## Crystals of space group P-43m: Young's modulus and formation energy

For this exercise we computed the Young's modulus and formation energy of 6 crystals of space group P-43m with LAK, using VASP 6.6.1, and collected the results in the following table.

| crystal | Young's modulus (GPa) | formation energy (eV/atom) |
|---|---|---|
| SnC7 | 475.55 | 1.413 |
| Zr3GeO8 | 250.51 | -3.349 |
| Al4AsP3 | 134.13 | -0.711 |
| Al4As3P | 124.26 | -0.624 |
| Al4SbAs3 | 107.25 | -0.464 |
| Al4Sb3As | 90.73 | -0.300 |

The Young's modulus ranges from 90.73 GPa for Al4Sb3As up to 475.55 GPa for SnC7. Knowing the Young's modulus of a crystal here tells you little about its formation energy, since the two show no clear connection.